**Computed values of electron mean free path at 300 K, formation energy and basal-plane phonon-limited resistivity at 300 K for crystals that contain carbon**

I used the unnamed code with PBEsol to calculate the electron mean free path at 300 K, formation energy and basal-plane phonon-limited resistivity at 300 K for 8 crystals that contain carbon. The table gives the values I obtained.

| crystal | electron mean free path at 300 K (nm) | formation energy (eV/atom) | basal-plane phonon-limited resistivity at 300 K (μΩ cm) |
|---|---|---|---|
| HfTi2CN2 (I4mm) | 5.92 | −1.60 | 15.41 |
| Zr2CN (R3m) | 7.88 | −0.92 | 22.44 |
| ZrNbC2 (P4/nmm) | 3.79 | −0.77 | 38.36 |
| TiTaAlC (P6_3mc) | 13.52 | −0.72 | 14.13 |
| ZrNb3Al2C2 (P3m1) | 6.62 | −0.62 | 22.07 |
| GaMo2C (P6_3/mmc) | 3.78 | −0.20 | 20.52 |
| Mo2C (P-31m) | 2.64 | −0.19 | 40.03 |
| HfWC2 (P-3m1) | 2.56 | −0.14 | 66.61 |

As far as I can see, the formation energy tends to be lower where the electron mean free path at 300 K is longer, with some exceptions. An example that breaks the pattern is TiTaAlC compared with HfTi2CN2. Its electron mean free path at 300 K (13.52 nm) is longer than that of HfTi2CN2 (5.92 nm), and still its formation energy (−0.72 eV/atom) is higher than the −1.60 eV/atom of HfTi2CN2. At the top of the range for formation energy is HfWC2 with −0.14 eV/atom, and at the bottom is HfTi2CN2 with −1.60 eV/atom.